The following table summarizes the minimum direct gap and effective hole mass of 7 crystals that contain aluminium, as calculated with CP2K 2026.2 at the PBE level.

```
crystal     structure  minimum direct gap (eV)  hole mass (mₑ)
Al2Ga2GeO8         Cm                     2.66            3.11
ScAl2BiO6       P-3m1                     2.44            1.18
ZrAlIn2BO6        R3m                     2.50            1.13
CaLaTiAlO6      F-43m                     2.75            1.03
MgAl2SnO6         R32                     1.59            0.66
AlB3P2N2          R3m                     1.05            0.41
AlIn3P4         P-43m                     1.01            0.20
```

A tendency for the effective hole mass to be larger in crystals whose minimum direct gap is larger can be seen in the table. This tendency does not hold for CaLaTiAlO6 and ScAl2BiO6. Although CaLaTiAlO6 has the larger minimum direct gap of the two (2.75 eV against 2.44 eV), its effective hole mass, 1.03 mₑ, is smaller than that of ScAl2BiO6, 1.18 mₑ. The smallest effective hole mass is obtained for AlIn3P4, with 0.20 mₑ, and the largest for Al2Ga2GeO8, with 3.11 mₑ.